A table of crystals that contain selenium: minimum direct gap, effective hole mass, mean nearest-neighbour distance and density

What follows is a set of 10 crystals that contain selenium, with the minimum direct gap, effective hole mass, mean nearest-neighbour distance and density of each worked out by calculation with r2SCAN+rVV10 in the unnamed code.

```
crystal,structure,minimum direct gap (eV),hole mass (mₑ),mean nearest-neighbour distance (Å),density (g/cm³)
WMo3Te6Se2,P3m1,0.38,0.7,2.662,7.933
Zn5CdTe3Se3,P3m1,0.52,0.3,2.523,5.595
WMo3Te7Se,P3m1,0.82,1.3,2.691,7.992
MgZn5Te3Se3,P3m1,1.16,0.3,2.518,5.169
Mo2TeSeS2,P3m1,1.21,1.0,2.485,6.260
Ge2SeS,Pmn2_1,1.26,0.4,2.479,4.730
Be4Se3O,P-43m,2.13,0.5,1.940,4.280
H4SeC7,Pbca,2.68,1.5,1.229,2.054
ZnSeO4,I4_1/a,3.21,2.5,1.711,5.058
Bi2SeO5,Aem2,3.32,2.0,1.929,7.609
```

On the whole, crystals with a larger minimum direct gap have a smaller mean nearest-neighbour distance, though the rule is not strict. One pair that breaks the pattern is Bi2SeO5 and H4SeC7. Although Bi2SeO5 has a larger minimum direct gap (3.32 eV, compared with 2.68 eV for H4SeC7), its mean nearest-neighbour distance is larger (1.929 Å, compared with 1.229 Å). No crystal in the table has a minimum direct gap above that of Bi2SeO5, which comes to 3.32 eV, and none falls below that of WMo3Te6Se2, at 0.38 eV.